Using GPAW with r2SCAN, the minimum direct gaps were computed for 10 crystals that contain osmium. The table below summarises the results. Unlike the other columns, the mean atomic mass was taken from the formula rather than calculated.

| crystal | structure | minimum direct gap (eV) | mean atomic mass (u) |
|---|---|---|---|
| Os2Sb2O7 | Fd-3m | 0.3 | 66.91 |
| OsS2 | Pa-3 | 0.5 | 84.78 |
| Ga3Os | P4_2/mnm | 1.1 | 99.85 |
| OsS2 | Pnnm | 0.8 | 84.78 |
| OsSi | P2_13 | 0.7 | 109.16 |
| SrCaOsH6 | F-43m | 2.9 | 36.00 |
| Os2Ge3 | P-4c2 | 1.0 | 119.67 |
| OsSb2 | Pnnm | 0.9 | 144.58 |
| Al3GaOs2 | C2 | 1.1 | 88.52 |
| TiOsTe | half-Heusler | 0.9 | 121.90 |

The largest minimum direct gap in the table was that of SrCaOsH6 (2.9 eV), and the smallest was that of Os2Sb2O7 (0.3 eV). Within this table, the minimum direct gap showed no consistent dependence on the mean atomic mass.